**Calculated band gaps of crystals of space group I-42d**

The following table gives band gaps for 8 crystals of space group I-42d. The values were obtained with PBE, as implemented in GPAW with local orbitals. The mean atomic mass is derived from the composition and does not depend on the calculations.

\begin{tabular}{lrr}
\hline
crystal & mean atomic mass (u) & band gap (eV) \\
\hline
AgGaS2 & 60 & 0.911 \\
GaCuS2 & 49 & 0.518 \\
InAgS2 & 72 & 0.323 \\
GaCuTe2 & 97 & 0.147 \\
InCuSe2 & 84 & 0.000 \\
ZnSnSb2 & 107 & 0.000 \\
InAgSe2 & 95 & 0.000 \\
GaCuSe2 & 73 & 0.000 \\
\hline
\end{tabular}

Along GaCuS2 0.518 eV, GaCuSe2 0.000 eV, GaCuTe2 0.147 eV, where a single element moves down its group, the band gap goes up at some steps and down at others. The mean atomic mass and the band gap tend to run in opposite directions: a higher mean atomic mass usually comes with a smaller band gap. GaCuTe2 and GaCuSe2 run against this tendency. The mean atomic mass is 97 u for GaCuTe2 and 73 u for GaCuSe2, but the band gap of GaCuTe2, 0.147 eV, is larger than that of GaCuSe2, 0.000 eV. A mean band gap of 0.584 eV is found for the 3 crystals that contain sulfur, against 0.029 eV for the remaining ones.